The table below lists the maximum gap near the Fermi level, maximum shift of a host atom and outward shift of the neighbours of 15 point defects in crystals that contain cadmium. I calculated all values with PBEsol in VASP 6.6.1.

| crystal | crystal structure | defect | max. gap near the Fermi level (eV) | max. shift of a host atom (Å) | mean outward shift of neighbours (Å) |
|---|---|---|---|---|---|
| Cd3TeSeS | P3m1 | Se vacancy, cell of 23 atoms | 0.38 | 1.078 | -0.315 |
| ZnCd4Te4Se | R3m | Te vacancy (site 4 of 4), cell of 29 atoms | 0.52 | 0.862 | -0.449 |
| MgZn3CdSe5 | Imm2 | Se vacancy (site 2 of 5), cell of 29 atoms | 1.34 | 0.825 | -0.215 |
| ZnCdTe2 | P-4m2 | Cd-on-Te antisite, cell of 32 atoms | 0.30 | 0.819 | -0.075 |
| ZnCd6S7 | R3 | S vacancy (site 3 of 3), cell of 27 atoms | 1.76 | 0.560 | -0.249 |
| Mg2ZnCdTe4 | P3m1 | Te vacancy (next to 4 Mg), cell of 31 atoms | 1.04 | 0.528 | -0.346 |
| MgCd3Te2Se2 | Pm | Mg vacancy, cell of 31 atoms | 0.46 | 0.489 | -0.343 |
| Zn2Cd2SeS3 | P3m1 | S vacancy (site 2 of 3), cell of 31 atoms | 0.91 | 0.486 | -0.260 |
| MgCd4Te4Se | Cm | Cd vacancy (site 2 of 4), cell of 29 atoms | 1.05 | 0.345 | -0.214 |
| MgZnCd3Te5 | Cm | Cd vacancy (site 2 of 3), cell of 29 atoms | 1.06 | 0.337 | -0.303 |
| Cd3TeSe2 | P3m1 | Cd vacancy (site 6 of 6), cell of 35 atoms | 0.33 | 0.321 | -0.149 |
| Sr5CdO6 | Pmmm | Sr vacancy (site 1 of 3), cell of 23 atoms | 2.26 | 0.234 | 0.154 |
| MgCdSn2O6 | R3 | Cd vacancy, cell of 39 atoms | 1.86 | 0.171 | 0.079 |
| ZnCd5Se4S2 | P3m1 | Se-on-S antisite (site 2 of 2), cell of 36 atoms | 0.60 | 0.087 | 0.087 |
| In2CdSe4 | P-42m | In-on-Cd antisite, cell of 28 atoms | 0.76 | 0.042 | -0.022 |

As a rule, where the outward shift of the neighbours is larger, the maximum shift of a host atom is smaller. Among the exceptions I count the Cd-on-Te antisite in ZnCdTe2 and the Cd vacancy in MgZnCd3Te5. Here the crystal with the larger outward shift of the neighbours, the Cd-on-Te antisite in ZnCdTe2 (-0.075 Å against -0.303 Å), has the larger maximum shift of a host atom (0.819 Å against 0.337 Å). Another pair that breaks the pattern is the Se vacancy in MgZn3CdSe5 and the Mg vacancy in MgCd3Te2Se2. Of the two, the Se vacancy in MgZn3CdSe5 has the larger outward shift of the neighbours (-0.215 Å against -0.343 Å), but its maximum shift of a host atom of 0.825 Å is larger than the 0.489 Å found for the Mg vacancy in MgCd3Te2Se2. If I take only the 8 crystals that contain tellurium, the mean outward shift of the neighbours is -0.274 Å. Without them it is -0.061 Å.